### Crystals that contain scandium compared by formation energy and band gap

Here we look at 10 crystals that contain scandium. For each one, the formation energy and band gap were computed with LDA, using VASP 6.6.1, and the results are collected in the table.

```json
[
  {"crystal": "La2ScTi", "structure": "Pmm2", "formation energy (eV/atom)": 0.2746, "band gap (eV)": 0.00},
  {"crystal": "ScCoSi", "structure": "Pnma", "formation energy (eV/atom)": -0.9508, "band gap (eV)": 0.00},
  {"crystal": "ScIn3", "structure": "Cu3Au type", "formation energy (eV/atom)": -0.4052, "band gap (eV)": 0.00},
  {"crystal": "ScSbTe3", "structure": "C2", "formation energy (eV/atom)": -0.5385, "band gap (eV)": 0.25},
  {"crystal": "ScAlGa2Se6", "structure": "R3", "formation energy (eV/atom)": -0.8115, "band gap (eV)": 0.62},
  {"crystal": "ScBiO3", "structure": "P3m1", "formation energy (eV/atom)": -2.5666, "band gap (eV)": 1.43},
  {"crystal": "Sc2ZnSiO6", "structure": "I4/m", "formation energy (eV/atom)": -3.0143, "band gap (eV)": 1.96},
  {"crystal": "ScAl4InN6", "structure": "Cm", "formation energy (eV/atom)": -1.4708, "band gap (eV)": 2.75},
  {"crystal": "LaLuSc2O6", "structure": "P-3m1", "formation energy (eV/atom)": -3.8418, "band gap (eV)": 2.98},
  {"crystal": "ScAl2N3", "structure": "Cm", "formation energy (eV/atom)": -1.7609, "band gap (eV)": 3.73}
]
```

A crystal with a larger band gap will, more often than not, have a lower formation energy. Not every pair follows this rule. ScSbTe3 has a larger band gap than ScCoSi (0.25 eV against 0.00 eV), yet its formation energy is higher: -0.5385 eV/atom against -0.9508 eV/atom. The 3 crystals that contain oxygen have a mean formation energy of -3.1409 eV/atom. For the others the mean is -0.8090 eV/atom. Of all the crystals listed, La2ScTi has the highest formation energy and LaLuSc2O6 the lowest formation energy, with 0.2746 eV/atom and -3.8418 eV/atom.